The table below lists the effective hole mass, minimum direct gap and effective electron mass of 8 crystals that contain scandium, all calculated with PBEsol in GPAW 26.7.0. The structures themselves were not relaxed in these calculations. That step had been done earlier with LDA.

```
crystal            hole mass (mₑ)  minimum direct gap (eV)  electron mass (mₑ)
ScGaIn2O6 (R3)                2.0                      2.7                 0.3
Y6ScInN8 (C2/m)               0.5                      0.7                 0.3
ScInN2 (P3m1)                 0.5                      1.1                 0.2
YScAl2N4 (P2/m)               0.5                      0.6                 0.3
YScGaN3 (Imm2)                0.4                      1.5                 0.3
ScInN2 (R-3m)                 0.4                      2.7                 0.7
ScAl2InAs4 (P3m1)             0.3                      1.0                 0.9
Lu2ScGaS6 (P-6m2)             0.3                      0.7                 0.4
```

In this set, the minimum direct gap does not follow the effective hole mass in any obvious way.